## Calculated Debye temperature and volume per atom for crystals that contain tin

This entry covers 7 crystals that contain tin. Their Debye temperature and volume per atom come from PBEsol calculations run in VASP 6.6.1.

\begin{tabular}{lrrr}
\hline
crystal & structure & elastic Debye temperature (K) & volume per atom (Å³) \\
\hline
LaSn2Pb & P4/mmm & 200 & 27.38 \\
GeSn3O8 & Immm & 540 & 11.51 \\
SrAlSnH & P3m1 & 322 & 21.52 \\
Ba2SnO4 & I4/mmm & 375 & 16.43 \\
ZrHfSn2O8 & P-4m2 & 363 & 13.99 \\
LaSnPb2 & P4/mmm & 178 & 28.25 \\
Zn3CdSiSnO8 & R3m & 326 & 11.25 \\
\hline
\end{tabular}

A larger volume per atom tends to come with a lower Debye temperature in this table. It does not hold for Ba2SnO4 and Zn3CdSiSnO8. Here the crystal with the larger volume per atom, Ba2SnO4 (16.43 Å³ against 11.25 Å³), is also the one whose Debye temperature is higher (375 K against 326 K). The Debye temperature ranges from 178 K for LaSnPb2 up to 540 K for GeSn3O8. Averaged over the 4 crystals that contain oxygen, the Debye temperature is 401 K. For the rest it is 233 K.